# A comparison of crystals of space group P-1 by band gaps

For this report I calculated the band gaps of 8 crystals of space group P-1 with LDA, using CP2K, and the results are collected in the table. The atomic positions and cell shapes come from a relaxation that I had done before with PBE. The column with the mean atomic mass only depends on the formula, so it is not a calculated result.

```
crystal	mean atomic mass (u)	band gap (eV)
NaZnP2HO7	21.9	4.218
MnAlO3	26.0	1.163
CaV4CuO12	27.7	0.000
Sc8AlGaN10	29.8	0.256
Sc8Al2GaInN12	31.9	0.693
Sc8AlInN10	32.1	0.409
Mn4Al11	34.4	0.000
YScN2	40.5	0.000
```

If I only take the 3 crystals that contain oxygen, the mean band gap is 1.794 eV. The other crystals give a mean of 0.272 eV. When I compared the band gap with the mean atomic mass, a larger band gap was most of the time linked to a lower mean atomic mass. For Sc8AlInN10 and CaV4CuO12, the relation is reversed. The band gap of Sc8AlInN10 is larger (0.409 eV against 0.000 eV), but its mean atomic mass is higher (32.1 u against 27.7 u). I should mention that LDA usually gives band gaps that are smaller than the measured values.